# Hydrogen interstitials: density of states near the Fermi level and maximum atomic spin moment

Below are density of states near the Fermi level and maximum atomic spin moment of 6 hydrogen interstitials. The values come from PBE+D3(BJ) calculations run in VASP 6.6.1.

```
crystal   crystal structure                            defect  DOS within 0.4 eV of the Fermi level (states/eV per atom)  max. spin moment of an atom (μB)
TiVI6                 P-31m  H interstitial, cell of 25 atoms                                                      0.624                              2.12
TiCl3                   R-3  H interstitial, cell of 33 atoms                                                      0.470                              0.82
VTeSe                 P-6m2  H interstitial, cell of 25 atoms                                                      0.606                              0.77
VMoTe2S2               P3m1  H interstitial, cell of 25 atoms                                                      0.285                              0.55
VWS4                  P-6m2  H interstitial, cell of 25 atoms                                                      0.286                              0.12
VMoSe2S2              P-6m2  H interstitial, cell of 25 atoms                                                      0.337                              0.00
```

Density of states near the Fermi level is highest for the H interstitial in TiVI6, at 0.624 states/eV per atom, and lowest for the H interstitial in VMoTe2S2, at 0.285 states/eV per atom. In most pairs of crystals, the one with the larger maximum atomic spin moment also has the higher density of states near the Fermi level. An exception: the H interstitial in VMoTe2S2 has a larger maximum atomic spin moment than the H interstitial in VMoSe2S2 (0.55 μB, 0.00 μB), while its density of states near the Fermi level of 0.285 states/eV per atom is lower than the 0.337 states/eV per atom of the H interstitial in VMoSe2S2.